## Values of defect formation energy and gap between filled and empty levels in point defects in crystals that contain tantalum

The table lists the defect formation energy and gap between filled and empty levels of 6 point defects in crystals that contain tantalum, calculated with LDA in GPAW.

```
crystal     crystal structure                                               defect  defect formation energy (eV)  gap between filled and empty levels (eV)
TaAlSi2O8               I-4m2                     O interstitial, cell of 25 atoms                          1.88                                     3.164
NaTaO3                 P4/mbm                     H interstitial, cell of 31 atoms                          2.72                                     0.987
TaSbO5                     Pm  O vacancy (next to 2 Sb and 1 Ta), cell of 27 atoms                          4.02                                     0.717
K2TaNbO6               P4/mmm                          K vacancy, cell of 29 atoms                          4.93                                     0.000
LaYTa2O8                   C2            O vacancy (site 4 of 4), cell of 23 atoms                          6.92                                     0.970
Ba3SrTa2O9              P-3m1                         Ta vacancy, cell of 29 atoms                         18.45                                     0.000
```

The Ta vacancy in Ba3SrTa2O9 shows the highest defect formation energy in the table (18.45 eV), while the O interstitial in TaAlSi2O8 shows the lowest defect formation energy (1.88 eV). On the whole, the gap between filled and empty levels falls as the defect formation energy rises, though the trend admits exceptions. One departure from the trend concerns the O vacancy in LaYTa2O8 and the O vacancy in TaSbO5. The defect formation energy is 6.92 eV for the O vacancy in LaYTa2O8 and 4.02 eV for the O vacancy in TaSbO5, while the gap between filled and empty levels is 0.970 eV and 0.717 eV respectively, so the gap between filled and empty levels of the O vacancy in LaYTa2O8 is larger. The defects are neutral, and their energies refer to atoms exchanged with the pure elements.